The table lists the calculated volume per atom and elastic constant C33 of 6 crystals that contain arsenic. All values were obtained with PET-MAD-S 1.6+D3(BJ) in UPET.

\begin{tabular}{lrr}
\hline
crystal & volume per atom (Å³) & C33 (GPa) \\
\hline
Al2AsPSe4S4 (P-4) & 26.3 & 17 \\
Ga6InAs7 (R3m) & 23.2 & 134 \\
GaInAsN (P3m1) & 18.7 & 176 \\
Al5AsN4 (I-4) & 12.2 & 256 \\
SrSiAs2 (I-42d) & 24.9 & 50 \\
BiAsTeSe2 (R3m) & 27.5 & 43 \\
\hline
\end{tabular}

In most cases, a higher elastic constant C33 goes with a smaller volume per atom. Compared with Al2AsPSe4S4, BiAsTeSe2 has a higher elastic constant C33 (43 GPa against 17 GPa) but a volume per atom that is larger (27.5 Å³ against 26.3 Å³). This pair runs against the tendency. Of all entries, BiAsTeSe2 has the largest volume per atom (27.5 Å³) and Al5AsN4 the smallest volume per atom (12.2 Å³).